The table lists the maximum shift of a host atom, outward shift of the neighbours and maximum gap near the Fermi level of 17 cadmium vacancies, as calculated with r2SCAN in VASP 6.6.1.

| crystal | crystal structure | defect | max. shift of a host atom (Å) | mean outward shift of neighbours (Å) | max. gap near the Fermi level (eV) |
|---|---|---|---|---|---|
| ZnCd5O6 | P-3m1 | Cd vacancy (site 1 of 3), cell of 35 atoms | 0.2 | 0.147 | 0.291 |
| CdPbTeSe | R3m | Cd vacancy, cell of 27 atoms | 0.2 | 0.127 | 0.668 |
| BaCd2P2 | P-3m1 | Cd vacancy, cell of 29 atoms | 0.2 | 0.075 | 0.999 |
| Ga2CdO4 | spinel | Cd vacancy, cell of 27 atoms | 0.1 | 0.045 | 1.511 |
| Na2SrCdSb2 | Pmc2_1 | Cd vacancy, cell of 23 atoms | 0.3 | 0.015 | 0.713 |
| Cd5HgS6 | P3m1 | Cd vacancy (site 3 of 5), cell of 35 atoms | 0.2 | -0.110 | 1.136 |
| Cd2TeSe | R3m | Cd vacancy (next to 3 Se and 1 Te), cell of 27 atoms | 0.3 | -0.113 | 1.117 |
| MgZnCd2S4 | P3m1 | Cd vacancy (site 1 of 2), cell of 31 atoms | 0.2 | -0.135 | 2.131 |
| CdCu2SnTe4 | I-42m | Cd vacancy, cell of 31 atoms | 0.2 | -0.225 | 0.229 |
| ZnCd4Te5 | R3m | Cd vacancy (site 4 of 4), cell of 29 atoms | 0.3 | -0.228 | 0.999 |
| CdTe | zinc blende | Cd vacancy, cell of 31 atoms | 0.2 | -0.238 | 1.238 |
| MgCd2Hg3Te6 | P3m1 | Cd vacancy (site 2 of 2), cell of 35 atoms | 0.3 | -0.240 | 0.219 |
| Cd2HgTe3 | I-4m2 | Cd vacancy, cell of 29 atoms | 0.3 | -0.241 | 0.693 |
| HgCdTe2 | P3m1 | Cd vacancy, cell of 35 atoms | 0.3 | -0.251 | 0.310 |
| ZnCdHgTe3 | P3m1 | Cd vacancy, cell of 23 atoms | 0.3 | -0.252 | 0.738 |
| Mg2Cd2Te3S | Pmm2 | Cd vacancy (next to 4 Te), cell of 31 atoms | 0.3 | -0.262 | 1.538 |
| CdGeAs2 | I-42d | Cd vacancy, cell of 31 atoms | 0.3 | -0.283 | 0.340 |

The outward shift of the neighbours ranges from -0.283 Å for the Cd vacancy in CdGeAs2 to 0.147 Å for the Cd vacancy in ZnCd5O6. In most cases, the maximum shift of a host atom is smaller where the outward shift of the neighbours is larger. An exception is formed by the Cd vacancy in Na2SrCdSb2 and the Cd vacancy in CdTe: the Cd vacancy in Na2SrCdSb2 has the larger outward shift of the neighbours (0.015 Å against -0.238 Å), yet its maximum shift of a host atom is larger (0.3 Å against 0.2 Å). Likewise, the Cd vacancy in ZnCd5O6 is found to have a larger outward shift of the neighbours than the Cd vacancy in Ga2CdO4, 0.147 Å as opposed to 0.045 Å, while its maximum shift of a host atom is nevertheless larger, with 0.2 Å for the Cd vacancy in ZnCd5O6 and 0.1 Å for the Cd vacancy in Ga2CdO4. Although the outward shift of the neighbours is almost equal for the Cd vacancy in CdTe (-0.238 Å) and the Cd vacancy in MgCd2Hg3Te6 (-0.240 Å), the maximum shift of a host atom differs markedly, being 0.2 Å and 0.3 Å respectively. The mean outward shift of the neighbours is -0.192 Å among the 10 crystals that contain tellurium and -0.035 Å among the others.